**Films with (001) faces: density of states near the Fermi level and maximum atomic spin moment**

The table lists density of states near the Fermi level and maximum atomic spin moment for 10 films with (001) faces, all calculated with PBEsol in VASP 6.6.1.

| crystal | crystal structure | film | DOS within 0.2 eV of the Fermi level (states/eV per atom) | max. spin moment of an atom (μB) |
|---|---|---|---|---|
| Mn2ZnS3(001) | Immm | 5.3 Å | 0.3 | 4.08 |
| Fe3Co2(001) | I4/mmm | 21.1 Å | 0.9 | 2.91 |
| FeCo2(001) | Cmcm | 10.2 Å | 1.1 | 2.67 |
| FeRu(001) | Fd-3m | 3.7 Å | 1.4 | 2.53 |
| Fe(001) | fcc | 7.3 Å | 1.4 | 2.38 |
| ZnAlCo4Cu2(001) | – | 8 Å, Zn at the surface | 1.0 | 1.53 |
| AlInCo4Cu2(001) | – | 8 Å, In at the surface | 1.0 | 1.45 |
| NiPd3(001) | C2/c | 4.4 Å | 1.6 | 1.01 |
| NiPt3(001) | C2/c | 6.6 Å | 1.8 | 0.98 |
| Ni(001) | – | 10 Å, Ni at the surface | 1.7 | 0.72 |

There is a general tendency for a higher density of states near the Fermi level to come with a smaller maximum atomic spin moment. An exception is FeRu(001) against AlInCo4Cu2(001). Its density of states near the Fermi level is higher (1.4 states/eV per atom against 1.0 states/eV per atom), yet its maximum atomic spin moment is larger (2.53 μB against 1.45 μB).